## Single layers: density of states near the Fermi level, work function and maximum atomic spin moment

For 6 single layers, the density of states near the Fermi level, work function and maximum atomic spin moment were calculated with rSCAN using GPAW 26.7.0 and are given below. Relaxation of the crystal structures had been carried out with PBEsol before these calculations.

\begin{tabular}{lrrr}
\hline
crystal & DOS within 0.2 eV of the Fermi level (states/eV per atom) & work function (eV) & max. spin moment of an atom (μB) \\
\hline
FeCoO4 & 0.29 & 7.74 & 2.361 \\
FeRhO4 & 0.40 & 7.31 & 2.385 \\
CdFePBr & 0.17 & 5.41 & 2.843 \\
FeBr2 & 0.72 & 5.10 & 3.472 \\
VClO & 0.35 & 5.64 & 1.814 \\
CrPbTe3 & 0.30 & 4.98 & 2.921 \\
\hline
\end{tabular}

A general tendency is observed for the work function to fall as the maximum atomic spin moment rises. One departure is seen for FeCoO4, whose maximum atomic spin moment of 2.361 μB is larger than the 1.814 μB of VClO, while its work function of 7.74 eV is larger than the 5.64 eV of VClO. The 3 crystals that contain oxygen have a mean maximum atomic spin moment of 2.187 μB, against 3.079 μB for the remaining ones.